Table of calculated shear modulus, bulk modulus, density and volume per atom: crystals of four elements

Below are 12 crystals of four elements, each with its shear modulus, bulk modulus, density and volume per atom as calculated with SevenNet-l3i5 in SevenNet 0.13.0.

| crystal | shear modulus (GPa) | bulk modulus (GPa) | density (g/cm³) | volume per atom (Å³) |
|---|---|---|---|---|
| Ba2CdHgO4 (P4/mmm) | 15.07 | 50.4 | 6.3 | 21.5 |
| Lu2Zn4CoPb4 (Pmm2) | 17.43 | 59.9 | 10.3 | 22.0 |
| Hf2Ti2Si3Ge (Pm) | 69.16 | 135.8 | 7.7 | 16.5 |
| Mn3In4Ni8Re (Pm-3m) | 24.41 | 142.5 | 9.5 | 13.9 |
| BaHf2PbO6 (Pmm2) | 76.26 | 143.4 | 9.0 | 14.7 |
| TiTa2Si4Ge2 (C222) | 73.73 | 145.8 | 8.1 | 15.2 |
| NiRuSiSn (Pmn2_1) | 38.11 | 147.7 | 8.0 | 15.8 |
| ZrV3Si2Ge2 (Pm) | 54.86 | 157.6 | 6.1 | 15.1 |
| MnCoNiPt (Pmm2) | 85.29 | 192.0 | 12.0 | 12.7 |
| NbCo2NiSi2 (Pmn2_1) | 69.36 | 209.7 | 7.3 | 12.3 |
| Zr2HfSiO8 (Pmmm) | 71.89 | 229.4 | 6.0 | 11.9 |
| Si6GeSnO16 (Immm) | 158.53 | 252.9 | 4.9 | 8.7 |

Si6GeSnO16 has the highest bulk modulus in the table, at 252.9 GPa, and Ba2CdHgO4 the lowest, at 50.4 GPa. Crystals with a higher bulk modulus mostly have a smaller volume per atom. NiRuSiSn departs from this tendency: its bulk modulus is higher than that of Mn3In4Ni8Re (147.7 GPa against 142.5 GPa), yet its volume per atom is larger (15.8 Å³ against 13.9 Å³). Averaged over the 7 crystals that contain silicon, the bulk modulus is 182.7 GPa, compared with 117.6 GPa for the rest.